**Crystals of space group P4/mmm: net spin moments per atom**

Calculations with PBEsol in SIESTA 5.4.2 gave the net spin moments per atom of the 9 crystals of space group P4/mmm listed here. These calculations started from structures that had already been relaxed with PBE. Mean atomic masses were taken from the formulas and did not come from the calculations.

```
crystal        net moment per atom (μB)  mean atomic mass (u)
Ba2TiMnO6                         0.303                  47.3
MnCo2Ni2Pt2Ru                     1.113                  97.7
FeMo                              0.954                  75.9
Ba2HfMnO6                         0.305                  60.4
ZrTi2PbO6                         0.046                  49.0
La2TiFeO6                         0.324                  47.8
Sr2HfMnO6                         0.302                  50.5
La3Al2FeO9                        0.207                  44.7
CoPt                              1.143                 127.0
```

The calculated net spin moment per atom was largest for CoPt (1.143 μB) and smallest for ZrTi2PbO6 (0.046 μB). A higher mean atomic mass generally went together with a larger net spin moment per atom. ZrTi2PbO6 and Ba2TiMnO6 did not follow this tendency. ZrTi2PbO6 had the higher mean atomic mass of the two (49.0 u against 47.3 u), but its net spin moment per atom of 0.046 μB was smaller than the 0.303 μB of Ba2TiMnO6. The 6 crystals that contain oxygen had a mean net spin moment per atom of 0.248 μB, the others one of 1.070 μB.